The table below lists the density of states near the Fermi level, mean nearest-neighbour distance and formation energy of 7 crystals of three elements, all calculated with MS-B86bl in VASP.

```
crystal	structure	DOS within 0.2 eV of the Fermi level (states/eV per atom)	mean nearest-neighbour distance (Å)	formation energy (eV/atom)
BaNbO3	cubic perovskite	0.25	2.228	-2.7487
In4Bi3Sb	I4mm	0.25	3.076	0.0005
Zr2AlN	R-3m	0.36	2.452	-1.0370
Ti2PdSi2	P4/mbm	0.50	2.457	-0.8038
NbNiGe	P6_3mc	0.57	2.466	-0.4843
Y6Al2N	Fm-3m	0.79	2.592	-0.5582
ZrInNi4	F-43m	0.82	2.565	-0.4020
```

Now compare formation energy with mean nearest-neighbour distance. On the whole, the crystals with a higher formation energy are also the ones whose mean nearest-neighbour distance is larger. A departure from this is found for NbNiGe and Y6Al2N. Although the formation energy of NbNiGe is higher (-0.4843 eV/atom versus -0.5582 eV/atom), its mean nearest-neighbour distance is smaller (2.466 Å versus 2.592 Å).